Using VASP at the r2SCAN level, we obtain the band gap, formation energy and volume per atom for 8 crystals that contain tin. The table below summarizes them. The column of mean atomic masses follows from the formulas and owes nothing to the calculations.

| crystal | structure | band gap (eV) | formation energy (eV/atom) | volume per atom (Å³) | mean atomic mass (u) |
|---|---|---|---|---|---|
| GeSn2Pb4C | P3m1 | 0.00 | 0.6057 | 31.7 | 143.86 |
| Hg2GeSnAs3P | P1 | 0.00 | −0.0148 | 26.2 | 106.03 |
| HfSnPbC | P3m1 | 0.00 | 0.6511 | 21.8 | 129.10 |
| Si7Sn | C2/m | 0.42 | 0.0777 | 21.7 | 39.41 |
| HfPt2SnS8 | C2/c | 1.09 | −0.7643 | 21.7 | 78.65 |
| Cu2AgSn | P-6m2 | 0.00 | 0.2114 | 17.8 | 88.42 |
| Sr3Zr2SnO9 | Cmmm | 4.40 | −3.2373 | 14.0 | 47.20 |
| Ba2RuSnO6 | Fm-3m | 0.00 | −2.2396 | 13.6 | 59.04 |

Among these crystals, GeSn2Pb4C has the largest volume per atom, 31.7 Å³, and Ba2RuSnO6 the smallest, 13.6 Å³. A larger volume per atom tends to go with a higher mean atomic mass in this table. Si7Sn and Ba2RuSnO6 depart from the trend. With a volume per atom of 21.7 Å³, Si7Sn exceeds Ba2RuSnO6 (13.6 Å³), yet the mean atomic mass of Si7Sn, 39.41 u, is lower than that of Ba2RuSnO6, 59.04 u. The volume per atom hardly separates HfSnPbC from HfPt2SnS8 (21.8 Å³ against 21.7 Å³), but the mean atomic mass does: 129.10 u for HfSnPbC, 78.65 u for HfPt2SnS8.